Calculated Poisson's ratio, Debye temperature, shear modulus and volume per atom for crystals of space group Pnnm

The table lists Poisson's ratio, Debye temperature, shear modulus and volume per atom for 10 crystals of space group Pnnm. All values were calculated with PBE in VASP.

```
crystal  Poisson's ratio  elastic Debye temperature (K)  shear modulus (GPa)  volume per atom (Å³)
SrCl2              0.237                          178.5                  7.9                  34.2
CaCl2              0.271                          257.9                 12.1                  29.1
InTe               0.213                          147.1                 12.4                  33.6
InSe               0.188                          168.4                 13.8                  28.8
InS                0.172                          196.5                 14.8                  26.1
RuSb2              0.227                          352.6                 78.1                  21.8
RuAs2              0.215                          462.2                106.1                  17.2
OsAs2              0.212                          421.5                119.1                  17.4
RuP2               0.205                          639.2                139.2                  14.7
FeP2               0.168                          770.1                154.5                  12.7
```

Sorting by shear modulus brings out an inverse trend. A higher shear modulus generally means a smaller volume per atom. The tendency does not always hold. For InTe, the shear modulus is higher than for CaCl2 (12.4 GPa against 12.1 GPa), and still its volume per atom is larger (33.6 Å³ against 29.1 Å³). Down the group the volume per atom climbs without a break: InS 26.1 Å³, InSe 28.8 Å³, InTe 33.6 Å³. Of the crystals listed, 3 contain indium. For them the volume per atom averages 29.5 Å³. The remaining crystals average 21.0 Å³.